For 13 crystals of space group P2_13, the lattice parameter a and band gap were calculated with PBEsol, using SIESTA, and are collected in the table that follows.

```
crystal,a (Å),band gap (eV)
NaClO3,6.52,5.2
NiSi,4.47,0.0
NiGe,4.68,0.0
NaO3F,6.14,2.5
CoGe,4.58,0.0
PtGe,5.06,0.0
NaBrO3,6.63,4.0
NaIO3,6.74,3.1
OsSi,4.75,0.5
CoSi,4.40,0.0
PtSi,4.91,0.0
ZrSO,5.68,2.3
PdGe,4.99,0.0
```

The lattice parameter a is largest for NaIO3, which reaches 6.74 Å, and smallest for CoSi, which has 4.40 Å. A general tendency may be observed here: the larger the band gap, the larger, as a rule, the lattice parameter a.

Consider, as a counterexample, OsSi and PtGe. The band gap is 0.5 eV for OsSi and 0.0 eV for PtGe, whereas the lattice parameter a is 4.75 Å and 5.06 Å, so the lattice parameter a of OsSi is smaller despite its larger band gap. NaClO3 and NaIO3 provide another counterexample. With 5.2 eV against 3.1 eV, NaClO3 has the larger band gap of the two, but its lattice parameter a, 6.52 Å, is smaller than the value of 6.74 Å for NaIO3. For the 4 crystals that contain sodium, the mean lattice parameter a amounts to 6.51 Å, compared with 4.84 Å for the remainder of the table. The series NaClO3 6.52 Å, NaBrO3 6.63 Å, NaIO3 6.74 Å differs only in one element, taken from successive rows of the same group. Along it, the lattice parameter a increases throughout.